Calculated band gap and effective electron mass for 7 crystals that contain selenium. Method: r2SCAN. Code: VASP. Mean atomic mass here is a formula value, not an output of the runs.

\begin{tabular}{lrrrr}
\hline
crystal & structure & band gap (eV) & mean atomic mass (u) & electron mass (mₑ) \\
\hline
Zn4TeSe3 & P3m1 & 1.04 & 78.3 & 0.13 \\
Na2Cu2TeSe & P4mm & 0.75 & 63.3 & 0.13 \\
Zn4CdSe3S2 & R3m & 1.79 & 67.5 & 0.14 \\
LiInSe2 & P-4m2 & 1.71 & 69.9 & 0.19 \\
Mg4Te2SeS & P-42m & 2.30 & 57.9 & 0.27 \\
Bi4Se4I3Br & Pm & 1.80 & 134.4 & 0.36 \\
Sr2CaSe3 & P-3m1 & 2.59 & 75.4 & 0.39 \\
\hline
\end{tabular}

Most crystals here follow one pattern. The larger the effective electron mass, the larger the band gap. A few break it. LiInSe2 is an exception with respect to Zn4CdSe3S2. Its effective electron mass is larger (0.19 mₑ against 0.14 mₑ), but its band gap is smaller (1.71 eV against 1.79 eV).